Here we summarize PBE calculations in the unnamed plane-wave code of the volume per atom and density for 10 crystals that contain iridium. Note that the mean atomic mass comes from the formula alone, not from the calculations.

```json
[
  {"crystal": "IrO (CsCl type)", "mean atomic mass (u)": 104.11, "volume per atom (Å³)": 11.10, "density (g/cm³)": 15.57},
  {"crystal": "Ir2O (I4_1/amd)", "mean atomic mass (u)": 133.48, "volume per atom (Å³)": 13.21, "density (g/cm³)": 16.78},
  {"crystal": "BeIr2 (Immm)", "mean atomic mass (u)": 131.15, "volume per atom (Å³)": 13.28, "density (g/cm³)": 16.41},
  {"crystal": "Rh4Ir (P6_3/mmc)", "mean atomic mass (u)": 120.77, "volume per atom (Å³)": 14.23, "density (g/cm³)": 14.09},
  {"crystal": "Fe2Ir (antifluorite)", "mean atomic mass (u)": 101.30, "volume per atom (Å³)": 14.30, "density (g/cm³)": 11.76},
  {"crystal": "IrP (I4mm)", "mean atomic mass (u)": 111.60, "volume per atom (Å³)": 14.97, "density (g/cm³)": 12.38},
  {"crystal": "AuIr (NiAs type)", "mean atomic mass (u)": 194.59, "volume per atom (Å³)": 16.12, "density (g/cm³)": 20.05},
  {"crystal": "NaIr2 (rutile)", "mean atomic mass (u)": 135.81, "volume per atom (Å³)": 21.45, "density (g/cm³)": 10.52},
  {"crystal": "RbIr (Fd-3m)", "mean atomic mass (u)": 138.84, "volume per atom (Å³)": 24.20, "density (g/cm³)": 9.53},
  {"crystal": "EuAlIr (P4/mmm)", "mean atomic mass (u)": 123.72, "volume per atom (Å³)": 27.84, "density (g/cm³)": 7.38}
]
```

Of all the crystals listed, EuAlIr has the largest volume per atom (27.84 Å³) and IrO the smallest (11.10 Å³). The volume per atom and the density tend to move in opposite directions, so a larger volume per atom usually comes with a lower density.

Compare AuIr and IrO. The volume per atom is larger for AuIr (16.12 Å³ against 11.10 Å³), but the density of AuIr is higher (20.05 g/cm³ against 15.57 g/cm³), contrary to the trend. For AuIr the volume per atom is larger than for IrO, but the mean atomic mass is larger too, 194.59 u against 104.11 u. The heavier atoms are what make AuIr the denser crystal.